### Calculated electron affinity, band gap and ionisation energy for films with (001) faces

What follows is a table of 17 films with (001) faces. The electron affinity, band gap and ionisation energy in it were calculated at the HSE06 level with VASP 6.6.1. The crystal structures were relaxed beforehand with PBEsol, not with the method used for these values.

```
crystal         crystal structure                     film  electron affinity (eV)  band gap (eV)  ionisation energy (eV)
Ag2Te(001)                 P2_1/c                   11.4 Å                     4.0          0.363                    4.41
SiSn(001)                    Pmma         18.1 Å, H-capped                     3.8          0.616                    4.46
Os3Te2Se4(001)                  –   9 Å, Te at the surface                     4.2          0.776                    5.01
TaCuS3(001)                  Pnma                   17.5 Å                     5.0          1.213                    6.17
CdSb(001)                    Pbca                    4.3 Å                     3.4          1.455                    4.82
GeSnO4(001)                P2_1/c                    4.9 Å                     6.1          2.434                    8.51
CaTe(001)               rock salt                   15.7 Å                     2.6          2.451                    5.08
AgCl(001)                       –  11 Å, Ag at the surface                     3.8          2.579                    6.40
Zn3W3S4O8(001)                  –    7 Å, S at the surface                     4.7          2.768                    7.51
Ge2SnO6(001)                 C2/c                   10.6 Å                     5.7          2.847                    8.50
SnF2(001)                P4_12_12                   10.2 Å                     2.2          3.930                    6.15
CaTiO3(001)                  Pnma                   10.7 Å                     2.9          4.312                    7.17
TiO2(001)                  P2_1/c                    9.9 Å                     4.3          4.346                    8.69
SnPbF4(001)                     –   8 Å, Sn at the surface                     2.1          4.950                    7.09
SiO2(001)                P4_32_12                    5.3 Å                     4.2          4.984                    9.15
La2O3(001)                  P-3m1                    6.0 Å                     1.3          5.167                    6.51
CdPbF4(001)                     –   8 Å, Cd at the surface                     3.0          5.210                    8.25
```

Looking down the columns, crystals with a higher ionisation energy usually also show a larger band gap. GeSnO4(001) and La2O3(001) go against the trend. The ionisation energy is higher for GeSnO4(001) (8.51 eV versus 6.51 eV), but the band gap of GeSnO4(001) (2.434 eV) is smaller than that of La2O3(001) (5.167 eV). In this set, CdPbF4(001) has the largest band gap, 5.210 eV, and Ag2Te(001) the smallest, 0.363 eV. The ionisation energy hardly separates TaCuS3(001) (6.17 eV) from SnF2(001) (6.15 eV), but the band gap does: 1.213 eV for the first and 3.930 eV for the second.